# Table of defect formation energy and density of states near the Fermi level for hydrogen interstitials

For 8 hydrogen interstitials, the defect formation energy and density of states near the Fermi level were calculated with r2SCAN in GPAW 26.7.0. The results follow.

```
crystal  crystal structure                            defect  defect formation energy (eV)  DOS within 0.4 eV of the Fermi level (states/eV per atom)
Ti3Sb                Pm-3n  H interstitial, cell of 33 atoms                         −0.70                                                      1.354
Y5Pb3             P6_3/mcm  H interstitial, cell of 33 atoms                         −0.66                                                      0.578
Ta                     bcc  H interstitial, cell of 33 atoms                         −0.46                                                      1.201
Cu3Au           Cu3Au type  H interstitial, cell of 33 atoms                          0.36                                                      0.275
Rh                     fcc  H interstitial, cell of 28 atoms                          0.39                                                      1.330
HfH2                I4/mmm  H interstitial, cell of 49 atoms                          0.66                                                      0.187
SrN2                I4/mmm  H interstitial, cell of 25 atoms                          0.71                                                      0.499
Cu3Sn             P6_3/mmc  H interstitial, cell of 25 atoms                          0.95                                                      0.248
```

Where the density of states near the Fermi level is higher, the defect formation energy is mostly lower. The H interstitial in Rh and the H interstitial in Y5Pb3 depart from this. The H interstitial in Rh has the higher density of states near the Fermi level (1.330 states/eV per atom against 0.578 states/eV per atom), yet its defect formation energy is higher (0.39 eV against −0.66 eV). All defects are taken as neutral, and their energies are for atoms exchanged with the pure elements.